The following table gives the effective hole masses for 13 crystals that contain caesium. These values come from r2SCAN calculations carried out in VASP. The geometries entering these calculations had been relaxed with PBEsol. The mean atomic mass follows from the formula alone and does not depend on the calculations.

```json
[
  {"crystal": "CsSnIBrCl (Pmmm)", "mean atomic mass (u)": 98.8, "hole mass (mₑ)": 0.36},
  {"crystal": "Cs2AlInH6 (Fm-3m)", "mean atomic mass (u)": 41.4, "hole mass (mₑ)": 0.26},
  {"crystal": "Cs6Cu2SO (P-3m1)", "mean atomic mass (u)": 97.3, "hole mass (mₑ)": 1.55},
  {"crystal": "Cs2Ge2I3Cl3 (P-4m2)", "mean atomic mass (u)": 89.8, "hole mass (mₑ)": 0.05},
  {"crystal": "Cs2ReCl6 (Fm-3m)", "mean atomic mass (u)": 73.9, "hole mass (mₑ)": 2.67},
  {"crystal": "CsSbP2O8 (P-3)", "mean atomic mass (u)": 37.1, "hole mass (mₑ)": 2.42},
  {"crystal": "CsSnBr2Cl (Pmmm)", "mean atomic mass (u)": 89.4, "hole mass (mₑ)": 0.36},
  {"crystal": "CsYCdSe3 (Cmcm)", "mean atomic mass (u)": 95.2, "hole mass (mₑ)": 0.52},
  {"crystal": "Cs2ScInH6 (Fm-3m)", "mean atomic mass (u)": 43.2, "hole mass (mₑ)": 0.57},
  {"crystal": "CsRbK2Se6 (Cm)", "mean atomic mass (u)": 77.0, "hole mass (mₑ)": 1.52},
  {"crystal": "CsSb2Se4 (P-1)", "mean atomic mass (u)": 98.9, "hole mass (mₑ)": 0.57},
  {"crystal": "Cs2MgHfBr6 (P-3m1)", "mean atomic mass (u)": 94.8, "hole mass (mₑ)": 1.15},
  {"crystal": "Cs2YAgCl6 (Fm-3m)", "mean atomic mass (u)": 67.5, "hole mass (mₑ)": 0.93}
]
```

Across these crystals, the mean atomic mass does not follow the effective hole mass in any clear way. The largest effective hole mass in the set belongs to Cs2ReCl6, at 2.67 mₑ, while Cs2Ge2I3Cl3 has the smallest effective hole mass, at 0.05 mₑ. These calculations do not establish that every listed crystal can be made. Some are known only on paper.